# Elastic constant C44, Young's modulus, elastic constant C11 and elastic constant C13 of crystals of space group P3m1 from calculation

The following table gives the elastic constant C44, Young's modulus, elastic constant C11 and elastic constant C13 for 9 crystals of space group P3m1. These values come from PET-OMat-S calculations carried out in UPET 0.3.1.

| crystal | C44 (GPa) | Young's modulus (GPa) | C11 (GPa) | C13 (GPa) |
|---|---|---|---|---|
| ZrNb4CrN6 | 125 | 254.3 | 373.4 | 206.45 |
| B3BiSbAs | 68 | 178.5 | 202.2 | 39.02 |
| KNaNbSe2 | 3 | 21.4 | 47.1 | 11.55 |
| Mg2Zn4Te3S3 | 14 | 52.4 | 83.1 | 25.09 |
| Mg2HgTe3 | 10 | 30.9 | 54.4 | 22.57 |
| Mg2Cd4Te3S3 | 12 | 38.5 | 62.4 | 27.23 |
| Ge11Pb5 | 20 | 55.1 | 70.7 | 22.94 |
| Ga4In2Sb3As3 | 23 | 67.3 | 84.0 | 22.66 |
| Mg2Hg4Te3S3 | 11 | 37.1 | 60.0 | 24.93 |

Ordering by Young's modulus reproduces the order by elastic constant C44 exactly.